Below are calculated values of mean nearest-neighbour distance, density of states near the Fermi level and work function for 14 films with (001) faces that contain silicon. The calculations used PBE in VASP.

```
crystal          crystal structure                     film  mean nearest-neighbour distance (Å)  DOS within 0.2 eV of the Fermi level (states/eV per atom)  work function (eV)
TiRuSi(001)                   Pnma                   14.5 Å                                 2.46                                                        0.8                 3.6
TiSi(001)                     Pnma                   12.5 Å                                 2.47                                                        0.8                 4.1
TiVSi4(001)                   P2/c                    4.1 Å                                 2.42                                                        0.7                 3.9
Ni3CuSiSn(001)                   –  13 Å, Si at the surface                                 2.45                                                        0.6                 4.4
ZrTaSi4(001)                     –   9 Å, Zr at the surface                                 2.58                                                        0.6                 3.5
IrSi(001)                     Pnma                    9.5 Å                                 2.40                                                        0.5                 4.7
HfTaSi4(001)                     –   9 Å, Hf at the surface                                 2.60                                                        0.5                 3.7
Co2IrRuSi4(001)                  –   9 Å, Ru at the surface                                 2.34                                                        0.5                 4.5
TiSi2(001)                       –   7 Å, Si at the surface                                 2.47                                                        0.5                 4.4
WSi2(001)                   I4/mmm                   15.7 Å                                 2.58                                                        0.4                 4.5
Ni4PdSi5(001)                    –  11 Å, Pd at the surface                                 2.36                                                        0.4                 4.7
HfSi2(001)                    Cmcm                    7.3 Å                                 2.52                                                        0.4                 4.3
NiSi(001)                        –  11 Å, Ni at the surface                                 2.33                                                        0.4                 4.7
W2MoSi6(001)                  Immm                   19.4 Å                                 2.59                                                        0.3                 4.9
```

The largest work function here is 4.9 eV, for W2MoSi6(001). The smallest is 3.5 eV, for ZrTaSi4(001). The density of states near the Fermi level tends to fall as the work function rises. Some crystals do not follow this. IrSi(001) and HfSi2(001) do not fit the tendency. The work function is 4.7 eV for IrSi(001) and 4.3 eV for HfSi2(001). The density of states near the Fermi level is 0.5 states/eV per atom for IrSi(001) and 0.4 states/eV per atom for HfSi2(001), so the density of states near the Fermi level of IrSi(001) is higher.